Density, Young's modulus, minimum optical phonon frequency and bulk modulus in a set of crystals that contain chlorine

This table covers density, Young's modulus, minimum optical phonon frequency and bulk modulus for 11 crystals that contain chlorine. The numbers come from calculations. They were run in UPET with PET-OMat-S+D3(BJ).

```
crystal     structure  density (g/cm³)  Young's modulus (GPa)  min. optical phonon at Γ (cm⁻¹)  bulk modulus (GPa)
MgZnCl4          C2/m            2.967                   35.4                            55.00               24.38
MgZnCl4          P2/m            2.958                   35.4                            86.25               26.04
HfSnCl8            P2            3.501                   15.4                            39.61               11.08
TaAlCl8            P2            2.900                    9.6                            50.49                6.66
Sr3AsCl3        Pm-3m            3.330                   55.8                            57.48               35.10
ZnCdNCl          P3m1            4.726                   22.5                            30.54               47.21
AlAgCl4          C2/m            3.411                   21.4                            45.24               21.04
Cs3BrCl2         Immm            3.431                   15.7                            39.60               13.46
ZrTi3N4Cl4       Cmm2            3.489                   84.3                            91.20               47.65
Cs2SnPbCl6       P4/m            3.857                   23.2                           −67.72               22.81
Ti3SnN4Cl4       Cmm2            3.696                   71.0                            84.41               45.04
```

Compare the Young's modulus with the minimum optical phonon frequency. Crystals with a higher Young's modulus mostly have a higher minimum optical phonon frequency too. This is a tendency, not a rule. Cs2SnPbCl6 and TaAlCl8 break this trend. Cs2SnPbCl6 has the higher Young's modulus of the two, 23.2 GPa against 9.6 GPa. Yet its minimum optical phonon frequency is lower: −67.72 cm⁻¹ against 50.49 cm⁻¹. Look at the negative entries in this table. A negative frequency here stands for an imaginary one. An imaginary frequency means the structure is not stable in this form.